Debye temperature, bulk modulus and density for crystals of four elements

Here we look at 17 crystals of four elements. For each one, the table gives the Debye temperature, bulk modulus and density, calculated with PET-OMat-S using UPET.

```
crystal      structure  elastic Debye temperature (K)  bulk modulus (GPa)  density (g/cm³)
Y4MgScRh2         R-3m                            200                  62              5.6
Zn2Cd4Se3S3       P3m1                            220                  51              4.9
BeCu2GeTe4         I-4                            235                  51              5.7
Li6Sb2Se5S          P1                            249                  22              3.7
AlIn2As2P5         R3m                            264                  55              3.9
Ba2WMoO8           I-4                            264                  54              5.4
AlIn6As2P5         R3m                            287                  57              4.6
KEuCu5Pd5         Cmm2                            291                  92              8.3
CrCo2CuO4         C2/m                            433                 156              5.9
Co3Ni5Si3Ge         Pm                            465                 195              7.8
Zr3V2MoSi3        Amm2                            470                 155              6.2
Ta2CrMoP4         P3m1                            492                 194              8.9
YSc2In3N6           C2                            538                 164              6.5
Zr2Hf2CN3           Cm                            545                 237             10.1
TiTa3NbC5         Imm2                            588                 299             11.1
VW2MoSi8          Cmmm                            620                 200              7.6
Ti2VCr2N5           Cm                            728                 228              5.8
```

There is a tendency here: a higher Debye temperature usually goes along with a higher bulk modulus. Li6Sb2Se5S and Y4MgScRh2 go against this. With 249 K, Li6Sb2Se5S has the higher Debye temperature (for Y4MgScRh2 it is 200 K), but the bulk modulus of Li6Sb2Se5S, 22 GPa, is lower than that of Y4MgScRh2, 62 GPa. Likewise, YSc2In3N6 has a higher Debye temperature than Co3Ni5Si3Ge (538 K and 465 K), and still its bulk modulus (164 GPa) is lower than that of Co3Ni5Si3Ge (195 GPa). The bulk modulus runs from 22 GPa for Li6Sb2Se5S up to 299 GPa for TiTa3NbC5. The crystals that contain nitrogen, 3 in all, have a mean bulk modulus of 210 GPa, while the other crystals have a mean of 117 GPa.